For 15 crystals that contain mercury, the table gives the density, longitudinal speed of sound, shear modulus and entropy at 298 K as calculated with PET-OMAD-S in UPET 0.3.1.

| crystal | density (g/cm³) | longitudinal speed of sound (km/s) | shear modulus (GPa) | entropy at 298 K (J/(K·mol of atoms)) |
|---|---|---|---|---|
| Cd3HgS4 (Cm) | 5.56 | 3.814 | 16 | 38.7 |
| HgF2 (fluorite) | 9.35 | 3.493 | 7 | 36.0 |
| Be3HgTe4 (P-43m) | 6.13 | 3.819 | 26 | 33.3 |
| CaHg (CsCl type) | 7.77 | 2.968 | 22 | 48.3 |
| Cu2HgSiTe4 (I-42m) | 6.54 | 3.479 | 19 | 42.9 |
| MgHgS2 (P-4m2) | 5.04 | 3.942 | 16 | 35.2 |
| ZnCd2HgTe4 (P-4m2) | 6.35 | 3.130 | 15 | 47.6 |
| Hg2Pt (P4/mmm) | 15.21 | 3.020 | 29 | 50.9 |
| AlInHgSe4 (I-4) | 5.77 | 3.041 | 17 | 40.4 |
| ZnHgSe2 (R3m) | 6.92 | 3.423 | 20 | 43.4 |
| Ga2HgS4 (I-4) | 5.00 | 3.697 | 22 | 32.5 |
| Ti3Hg (Pm-3n) | 8.53 | 5.095 | 73 | 31.6 |
| ZnHgS2 (P3m1) | 6.20 | 3.900 | 22 | 37.0 |
| ZnCd2HgSe4 (P-4m2) | 6.26 | 3.490 | 17 | 43.5 |
| LiHgP (half-Heusler) | 7.13 | 3.772 | 31 | 35.0 |

The highest longitudinal speed of sound belongs to Ti3Hg (5.095 km/s), the lowest longitudinal speed of sound to CaHg (2.968 km/s). In most cases, a crystal whose entropy at 298 K is higher has a lower longitudinal speed of sound. Compare ZnHgS2 with Ga2HgS4: the entropy at 298 K is 37.0 J/(K·mol of atoms) and 32.5 J/(K·mol of atoms), so ZnHgS2 has the higher entropy at 298 K. The longitudinal speed of sound of ZnHgS2 (3.900 km/s) is nevertheless higher than that of Ga2HgS4 (3.697 km/s). Another counterexample: the entropy at 298 K is higher for ZnCd2HgSe4 (43.5 J/(K·mol of atoms)) than for AlInHgSe4 (40.4 J/(K·mol of atoms)), whereas the longitudinal speed of sound is higher for ZnCd2HgSe4 (3.490 km/s) than for AlInHgSe4 (3.041 km/s).